# Crystals that contain boron, density of states near the Fermi level, degree of spin polarisation near the Fermi level and maximum atomic spin moment

This table holds calculated density of states near the Fermi level, degree of spin polarisation near the Fermi level and maximum atomic spin moment for 8 crystals that contain boron. The method was PW91, and the program was SIESTA 5.4.2. Before these calculations, all structures had been relaxed with PBEsol. The mean atomic masses are fixed by the formulas and were not calculated.

<table>
<tr><th>crystal</th><th>DOS within 0.2 eV of the Fermi level (states/eV per atom)</th><th>mean atomic mass (u)</th><th>degree of spin polarisation (%)</th><th>max. spin moment of an atom (μB)</th></tr>
<tr><td>TiBO3 (R-3c)</td><td>0.613</td><td>21.33</td><td>100.0</td><td>0.929</td></tr>
<tr><td>FeB (Pnma)</td><td>0.774</td><td>33.33</td><td>67.3</td><td>1.235</td></tr>
<tr><td>Fe3CoB4 (Pm)</td><td>0.670</td><td>33.71</td><td>72.2</td><td>1.256</td></tr>
<tr><td>ScFeBC (P4mm)</td><td>0.562</td><td>30.91</td><td>46.8</td><td>1.602</td></tr>
<tr><td>VBO3 (R-3c)</td><td>0.390</td><td>21.95</td><td>100.0</td><td>1.903</td></tr>
<tr><td>MnCoNi2B2 (Fmm2)</td><td>0.825</td><td>42.15</td><td>0.3</td><td>2.004</td></tr>
<tr><td>Al2FeB6 (C2/m)</td><td>0.220</td><td>19.41</td><td>14.9</td><td>2.136</td></tr>
<tr><td>MnAl2B6 (C2/m)</td><td>0.250</td><td>19.31</td><td>4.6</td><td>2.383</td></tr>
</table>

As a rule, though not in every case, the crystals with a higher density of states near the Fermi level also have a higher mean atomic mass. The tendency fails for TiBO3 and ScFeBC: density of states near the Fermi level 0.613 states/eV per atom against 0.562 states/eV per atom, mean atomic mass 21.33 u against 30.91 u. The crystal with the higher density of states near the Fermi level, TiBO3, has the lower mean atomic mass. The density of states near the Fermi level is highest for MnCoNi2B2 and lowest for Al2FeB6.